Calculated densities of states near the Fermi level of crystals that contain cobalt

Using LDA in CP2K, we calculated the densities of states near the Fermi level of 14 crystals that contain cobalt, and the results are collected in the table below. Before any of these values were calculated, the structures were relaxed using PBEsol. Mean atomic masses come straight from the formulae rather than from the calculations.

| crystal | structure | DOS within 0.2 eV of the Fermi level (states/eV per atom) | mean atomic mass (u) |
|---|---|---|---|
| CoAgSi2 | Pmc2_1 | 0.37 | 56 |
| Al4CoNi2Cu | Pmmm | 0.46 | 43 |
| MnGaCo2 | Heusler | 0.59 | 61 |
| V2CoSe4 | C2/m | 0.73 | 68 |
| TiCoSi | P-62m | 0.74 | 45 |
| ZnCo | P6/mmm | 0.75 | 62 |
| MnFeCo2 | Imm2 | 0.77 | 57 |
| Co2CuAg3 | P2/m | 0.90 | 84 |
| La2Co3 | Cmce | 0.97 | 91 |
| Mn3Co3Si2 | P-4m2 | 1.01 | 50 |
| CrCoBi2O6 | P4mm | 1.02 | 62 |
| Co3Ge2 | P-6m2 | 1.04 | 64 |
| Co2B | I4/mcm | 1.06 | 43 |
| Co8GeN | P-42m | 1.08 | 56 |

For density of states near the Fermi level, Co8GeN sits at the upper end of the table with 1.08 states/eV per atom and CoAgSi2 at the lower end with 0.37 states/eV per atom. Plotting the mean atomic mass against the density of states near the Fermi level for these crystals would give a scatter with no clear trend. With a density of states near the Fermi level of 1.04 states/eV per atom, Co3Ge2 nearly matches Co2B at 1.06 states/eV per atom, yet the two part company on mean atomic mass, with 64 u and 43 u.